### Films that contain oxygen compared by band gap, electron affinity and ionisation energy

Here we compare 9 films that contain oxygen by their band gap, electron affinity and ionisation energy. All values come from calculations with PBE+D3 in Quantum ESPRESSO 7.5. The crystal structures come from an earlier relaxation with PBE.

```
crystal	crystal structure	film	band gap (eV)	electron affinity (eV)	ionisation energy (eV)
NaBiO2(001)	C2/c	9.6 Å	1.9	2.62	4.54
Lu2O3(0001)	P-3m1	17.3 Å	4.0	2.63	6.59
MgZnO2(10-10)	R-3m	5.3 Å	1.1	3.78	4.86
MgZn2O3(010)	Imm2	19.6 Å	1.5	4.58	6.11
SiO2(0001)	P3_221	18.4 Å	3.7	4.71	8.38
ZnO(10-10)	wurtzite	14.2 Å	0.9	4.98	5.84
Cd2As2O7(110)	C2/m	16.7 Å	1.8	5.46	7.24
SiGeO4(010)	Cmmm	6.2 Å	2.3	5.64	7.96
GeO2(001)	P4_2/mnm	5.8 Å	2.3	5.79	8.06
```

The ionisation energy ranges from 4.54 eV for NaBiO2(001) to 8.38 eV for SiO2(0001). In most cases, a crystal with a higher ionisation energy also shows a larger electron affinity. Lu2O3(0001) runs against this tendency: its ionisation energy is higher than that of ZnO(10-10) (6.59 eV against 5.84 eV), yet its electron affinity is smaller (2.63 eV against 4.98 eV).